# Point defects in crystals that contain aluminium: distance to the site's neighbours and change in volume per atom

For 15 point defects in crystals that contain aluminium, the distance to the site's neighbours and change in volume per atom given here were calculated with GFN1-xTB, using tblite 0.8.0.

| crystal | crystal structure | defect | mean distance to neighbours (Å) | change in volume (%) |
|---|---|---|---|---|
| Al2GaBAs4 | Pm | Ge-doped, cell of 32 atoms | 2.61 | 3.37 |
| GaAlAs2 | Cm | 12.5% Si | 2.36 | -0.27 |
| Al5GaAs3P3 | Cm | Se-doped, cell of 24 atoms | 2.55 | 3.25 |
| Al3Ga4As7 | Cm | Be-doped, cell of 28 atoms | 2.33 | -2.11 |
| Al3As2P | I-4m2 | Zn-doped, cell of 30 atoms | 2.56 | 0.99 |
| AlGa3InAs5 | R3m | Sn-doped, cell of 30 atoms | 2.67 | 0.88 |
| AlGaInP3 | P3m1 | Zn-doped, cell of 36 atoms | 2.58 | 0.81 |
| Ga3AlAs4 | Amm2 | 16.7% Ge | 2.57 | 1.32 |
| AlInAsP | P3m1 | Ga-doped, cell of 36 atoms | 2.48 | 0.21 |
| Al2Ga3As5 | R3m | Te-doped, cell of 30 atoms | 2.71 | 3.52 |
| Al4AsP3 | Amm2 | 12.5% Pb | 2.74 | 4.41 |
| Al4As3P | P-43m | 8.33% Sn | 2.53 | 2.02 |
| AlGa2As3 | P3m1 | Pb-doped, cell of 24 atoms | 2.79 | 3.47 |
| AlInP2 | P-4m2 | 10% Sn | 2.58 | -0.52 |
| Al2AsP | P3m1 | N-doped, cell of 48 atoms | 2.09 | -1.94 |

Of all entries, the change in volume per atom is largest for Al4AsP3 with 12.5% Pb and smallest for Be-doped Al3Ga4As7, the values being 4.41 % and -2.11 % respectively. Crystals with a larger change in volume per atom tend, on the whole, to have a larger distance to the site's neighbours as well. One departure from this pattern concerns Al4As3P with 8.33% Sn and AlInP2 with 10% Sn. The change in volume per atom of Al4As3P with 8.33% Sn is larger (2.02 % against -0.52 %), while its distance to the site's neighbours is smaller (2.53 Å against 2.58 Å).